The table lists 13 iridium-doped crystals. For each, it gives the change in volume per atom and substitution energy. The values were calculated with PBEsol in VASP.

```
crystal  crystal structure                                                               defect  change in volume (%)  substitution energy (eV)
InCuSe2              I-42d                                           Ir-doped, cell of 32 atoms                 -2.14                       2.5
Pt2Si               I4/mmm                                           Ir-doped, cell of 24 atoms                 -0.68                       0.1
MgNb2O6            P-42_1m                                           Ir-doped, cell of 36 atoms                 -0.59                       7.8
Pd                     fcc                                           Ir-doped, cell of 27 atoms                 -0.18                       0.5
Al2Ru               I4/mmm  Ir-doped, −0.5% biaxial strain in the (001) plane, cell of 27 atoms                 -0.04                       0.0
Ru                     fcc                                           Ir-doped, cell of 27 atoms                  0.18                      -0.3
CuAg                  R-3m                                           Ir-doped, cell of 32 atoms                  0.30                       0.6
RuO2              P4_2/mnm                                           Ir-doped, cell of 24 atoms                  0.38                       0.7
Cs2PdI6              Fm-3m                                           Ir-doped, cell of 36 atoms                  0.95                       0.7
Co                     fcc                                           Ir-doped, cell of 27 atoms                  1.87                       0.3
FeAs2                 Pnnm                                           Ir-doped, cell of 24 atoms                  2.25                      -0.1
CoNiSi2               Pmmm  Ir-doped, −3.6% biaxial strain in the (100) plane, cell of 32 atoms                  2.50                       0.5
FeSe2                 Pnnm                                           Ir-doped, cell of 24 atoms                  2.65                       0.6
```

Substitution energy and change in volume per atom showed no clear relation in this table. The change in volume per atom ranged from -2.14 % for Ir-doped InCuSe2 to 2.65 % for Ir-doped FeSe2. The defect energies were for neutral defects, with atoms exchanged with the pure elements.